Crystals that contain germanium compared by mean nearest-neighbour distance and formation energy

We calculate the mean nearest-neighbour distance and formation energy of 19 crystals that contain germanium with PBEsol in the unnamed plane-wave code and collect the values in the table below. The mean atomic mass does not come from the calculations. It follows from the formula.

| crystal | mean nearest-neighbour distance (Å) | formation energy (eV/atom) | mean atomic mass (u) |
|---|---|---|---|
| Co2SiGe (P4/mmm) | 2.44 | -0.28 | 54.6 |
| HfSi5Ge2C4 (P3m1) | 1.98 | 0.15 | 42.7 |
| Sc2Al2GeC2 (R3m) | 2.18 | 0.06 | 34.4 |
| SiGe3O8 (C2) | 1.70 | -1.95 | 31.2 |
| MgGeAs2 (I-42d) | 2.48 | -0.23 | 61.7 |
| Ge3C (P-3m1) | 2.10 | 0.54 | 57.5 |
| GeO2 (P4_12_12) | 1.75 | -1.65 | 34.9 |
| Si4GeC5 (I-4) | 1.89 | -0.14 | 24.5 |
| HfGeN2 (P-6m2) | 2.27 | -0.47 | 69.8 |
| Co3RuSi3Ge (R3) | 2.33 | -0.57 | 54.3 |
| W2SiGe3 (Amm2) | 2.65 | -0.12 | 102.3 |
| Mg3Si2GeP6 (C2) | 2.34 | -0.30 | 32.3 |
| Ge5Sn3Sb4 (P2) | 2.86 | 0.13 | 100.5 |
| Si5Ge5Pb2 (P3m1) | 2.43 | 0.19 | 76.5 |
| Si7Ge3Sn4 (R3m) | 2.47 | 0.13 | 63.5 |
| Co5Ni3Ge4 (Pmm2) | 2.34 | -0.23 | 63.4 |
| Si4Ge5Pb2C (P3m1) | 2.39 | 0.41 | 75.2 |
| WGeO5 (I4mm) | 1.81 | -1.77 | 48.1 |
| CoGe2 (I4/mcm) | 2.48 | -0.22 | 68.1 |

The table shows a tendency for the mean nearest-neighbour distance to increase with the mean atomic mass. HfGeN2 and Co2SiGe go against this tendency: HfGeN2 has the higher mean atomic mass (69.8 u against 54.6 u), yet its mean nearest-neighbour distance is smaller (2.27 Å against 2.44 Å). Of all entries, Ge5Sn3Sb4 reaches the largest mean nearest-neighbour distance (2.86 Å), while SiGe3O8 stays at the smallest (1.70 Å).

Such calculations leave open whether all these crystals can be made, and several of them exist only as calculated structures.